I ran PET-MAD-S 1.6 calculations in UPET for 9 point defects in crystals that contain barium, and the table below gives the maximum shift of a host atom and defect formation energy that came out of them.

```
crystal     crystal structure                               defect  max. shift of a host atom (Å)  defect formation energy (eV)
Ba2CuHgO4              P4/mmm  Hg-on-Ba antisite, cell of 32 atoms                           0.06                           6.5
Ba2ScPbO6               Fm-3m         Ba vacancy, cell of 29 atoms                           0.14                          10.5
BaAlGe                  P-6m2         Al vacancy, cell of 23 atoms                           0.15                           0.9
BaGaCuP2                I-4m2  Ga-on-Cu antisite, cell of 25 atoms                           0.16                           0.9
BaZn2As2               I4/mmm         Zn vacancy, cell of 24 atoms                           0.16                           1.7
Ba3TiTa2O9              P-3m1         Ta vacancy, cell of 44 atoms                           0.28                           0.1
Ba2AlSb                  Amm2    Ba interstitial, cell of 33 atoms                           0.40                           1.9
BaRu2As2               I4/mmm    Ba interstitial, cell of 26 atoms                           0.91                           4.1
BaLaMg4                 F-43m    La interstitial, cell of 25 atoms                           1.34                           2.0
```

The defect formation energy ranges from 0.1 eV for the Ta vacancy in Ba3TiTa2O9 up to 10.5 eV for the Ba vacancy in Ba2ScPbO6. Between the defect formation energy and the maximum shift of a host atom I can see no clear relation in this table. Among the crystals that contain oxygen, of which there are 3, the mean defect formation energy comes to 5.7 eV. The other crystals have a mean of 1.9 eV. All defects here are neutral, with energies given for atoms exchanged with the pure elements.